# Calculated band gaps of crystals that contain oxygen

Take 14 crystals that contain oxygen. Their band gaps, as listed below, were obtained from AM05 calculations in SIESTA. The geometries were fixed in advance. They had been relaxed with r2SCAN. The mean atomic mass is the exception among the columns. It follows from the formula alone.

\begin{tabular}{lrrr}
\hline
crystal & structure & band gap (eV) & mean atomic mass (u) \\
\hline
LuPb2AsO6 & P4/mmm & 0.00 & 76.03 \\
LaLuO3 & P3m1 & 4.04 & 72.38 \\
ZrSnPb2O6 & Pmm2 & 2.65 & 72.03 \\
Ba3In2O6 & I4/mmm & 0.98 & 67.06 \\
VInO3 & R3c & 0.00 & 42.75 \\
AlInO3 & Imma & 1.83 & 37.96 \\
Sc2TaVO8 & I-4 & 2.46 & 37.48 \\
Zr2SiGeO8 & I-4 & 3.96 & 34.26 \\
SrNbAl2O6 & I-42m & 0.00 & 33.05 \\
TiGeO4 & P312 & 3.85 & 30.75 \\
NbAlO4 & C2/m & 3.50 & 30.65 \\
TiMnO3 & R-3 & 1.39 & 30.16 \\
AlGaO3 & R3c & 3.92 & 28.94 \\
TiO2 & I4\_1/amd & 2.04 & 26.62 \\
\hline
\end{tabular}

Does the mean atomic mass follow the band gap? In this table, not in any clear way. Now split the table. 3 crystals contain indium. Their mean band gap is 0.94 eV. The others average 2.53 eV.